# Volume per atom, density and formation energy of crystals that contain mercury

This table holds 13 crystals that contain mercury. Each row gives the volume per atom, density and formation energy, calculated with PBEsol in VASP 6.6.1.

```
crystal	structure	volume per atom (Å³)	density (g/cm³)	formation energy (eV/atom)
Mg3HgTe4	P-43m	33.677	4.832	-0.643
Zn2CdHg3Te6	P3m1	32.343	6.891	-0.240
MgHg2Te2Se	I-4m2	32.276	6.514	-0.369
HgTe	P6_422	30.756	8.860	-0.076
ZnHg3Te2SeS	Cm	28.944	7.411	-0.227
Mg4Hg2TeSe5	P3m1	28.052	5.036	-0.833
Zn2CdHg3Se6	P3m1	26.649	6.848	-0.381
CuAgHgSnSe4	Ama2	25.728	6.507	-0.183
CdHg2S3	Cm	25.286	6.674	-0.321
Zn3Hg2Se3S2	R3m	23.582	6.326	-0.467
HgSn4S5	I4/mmm	22.940	6.050	-0.380
HgS	NiAs type	20.946	9.222	0.034
Zn2HgO3	R3	13.454	7.803	-1.028
```

The volume per atom of Mg3HgTe4 is 33.677 Å³. This is the largest value here. The smallest value belongs to Zn2HgO3, at 13.454 Å³. We find no clear link between the volume per atom and the density in these crystals. Density follows from two numbers: the mean atomic mass and the volume per atom. Divide the first by the second. With u and Å³, multiply by 1.6605 for g/cm³. The 6 crystals that contain tellurium have a mean volume per atom of 31.008 Å³. The others have a mean of 22.655 Å³.